Results for crystals of space group I4_1/amd: band gaps

Listed below are 10 crystals of space group I4_1/amd together with their band gaps. These quantities were computed with PBE, and the calculations were run in SIESTA. The mean atomic mass given in the table is not a result of the calculations. It follows directly from the chemical formula.

```
crystal  band gap (eV)  mean atomic mass (u)
HfS2             0.506                  80.9
SnO2             0.779                  50.2
AlAg             0.000                  67.4
LaPO4            4.647                  39.0
NaTl             0.000                 113.7
NbS2             0.000                  52.3
VInO4            2.286                  38.3
SrSi2            0.000                  47.9
LaSi2            0.000                  65.0
Li3GaN2          1.475                  19.8
```

LaPO4 and VInO4 have nearly the same mean atomic mass, 39.0 u and 38.3 u, yet their band gaps differ clearly, at 4.647 eV and 2.286 eV. As a rule, though with some deviations, the crystals whose mean atomic mass is higher are those whose band gap is smaller. A counterexample is provided by HfS2 and NbS2. With a mean atomic mass of 80.9 u, HfS2 exceeds the 52.3 u of NbS2 in this respect, yet its band gap is larger: 0.506 eV, as opposed to 0.000 eV for NbS2. In the comparison of LaPO4 with Li3GaN2, the expected relation is again not observed: LaPO4 shows the higher mean atomic mass (39.0 u versus 19.8 u), and yet its band gap of 4.647 eV is larger than the value of 1.475 eV for Li3GaN2. On average, the band gap is 2.571 eV for the 3 crystals that contain oxygen and 0.283 eV for the others.